Mean nearest-neighbour distance and band gap of crystals of space group I4/mcm

I ran 9 crystals of space group I4/mcm through SIESTA 5.4.2 at the vdW-DF-cx level. The table gives their mean nearest-neighbour distance and band gap.

| crystal | mean nearest-neighbour distance (Å) | band gap (eV) |
|---|---|---|
| GaInTe2 | 2.872 | 0.000 |
| LaAlO3 | 2.035 | 3.468 |
| LiGaTe2 | 2.842 | 0.000 |
| KP3 | 2.501 | 0.000 |
| KC3 | 2.049 | 0.000 |
| CsAgF3 | 2.372 | 0.000 |
| AlInO3 | 1.953 | 0.688 |
| AgAuF4 | 2.072 | 0.609 |
| YAlO3 | 1.971 | 3.612 |

Mean nearest-neighbour distance and band gap tend to go opposite ways. Where the mean nearest-neighbour distance is larger, the band gap is usually smaller. LaAlO3 and AlInO3 go against this. LaAlO3 has the larger mean nearest-neighbour distance of the two (2.035 Å against 1.953 Å), but its band gap is larger: 3.468 eV against 0.688 eV. LaAlO3 and KC3 are close in mean nearest-neighbour distance (2.035 Å, 2.049 Å) but not in band gap (3.468 eV, 0.000 eV). AlInO3 has the smallest mean nearest-neighbour distance here, 1.953 Å. At the other end is GaInTe2, with 2.872 Å.